## Sheets that contain sulfur and their electron affinity and energy above the bulk

Here you find calculated electron affinity and energy above the bulk for 19 sheets that contain sulfur. The method is r2SCAN+D3(BJ), and the program is VASP 6.6.1.

```
crystal             form  electron affinity (eV)  energy above the bulk (J/m²)
PtSeS       single layer                     4.4                          0.41
Zr2Hf3SeS9      2 layers                     5.2                          0.35
HfTiS4      single layer                     5.6                          0.37
Sn2SeS3     single layer                     5.2                          0.28
HfSn3S8     single layer                     5.7                          0.29
Zr3Se2S4    single layer                     5.2                          0.33
Hf2Te3S     single layer                     4.7                          0.27
MoS2            2 layers                     4.3                          0.46
MnS2        single layer                     5.3                          0.40
InS         single layer                     4.3                          0.26
W2SeS3          2 layers                     3.7                          0.48
BiSbS2I2    single layer                     3.9                          0.38
ZrSn3S8     single layer                     5.8                          0.30
ZnPS3       single layer                     3.5                          0.30
Hf2SnS6     single layer                     5.4                          0.30
PtSnSe2S2       3 layers                     4.8                          0.35
HfTiSe2S2       3 layers                     5.5                          0.38
HfS3        single layer                     4.7                          0.37
ZrS2            3 layers                     5.3                          0.35
```

ZrSn3S8 has the largest electron affinity in the table, with 5.8 eV. ZnPS3 has the smallest electron affinity, with 3.5 eV. In this table, energy above the bulk and electron affinity show no clear relation. Take the 5 crystals that contain tin. On average, their electron affinity is 5.4 eV. The other crystals average 4.7 eV.